**Calculated band gaps of crystals that contain zinc**

The band gaps of 11 crystals that contain zinc appear in the table that follows. They come from calculations with r2SCAN+SOC, carried out in the unnamed plane-wave code. It should be borne in mind that the atomic positions and cell shapes come from a prior relaxation with PBEsol. The mean atomic mass column is obtained from the formula alone, not from the computed results.

```
crystal             mean atomic mass (u)  band gap (eV)
Sr2MgZnF8 (P4/mmm)                    35            5.2
SrZnF4 (P4/mmm)                       38            4.8
ZnSnO3 (R-3)                          46            2.1
ZnCdSe2 (P3m1)                        84            1.2
ZnCdSe2 (R3m)                         84            1.1
MgZnAsF (P3m1)                        46            0.9
ZnPdRuPb (P4mm)                      120            0.0
Zn2AsI (P-6m2)                        83            0.0
SrZnGaPt (R3m)                       104            0.0
Zn2PI (P-6m2)                         72            0.0
TiZnTe4 (P2/m)                       104            0.0
```

As a general tendency, where the band gap is larger, the mean atomic mass is lower. This does not hold for every pair. Although the band gap of ZnCdSe2 (P3m1) (1.2 eV) is larger than that of Zn2PI (0.0 eV), the mean atomic mass of ZnCdSe2 (P3m1) is higher: 84 u against 72 u.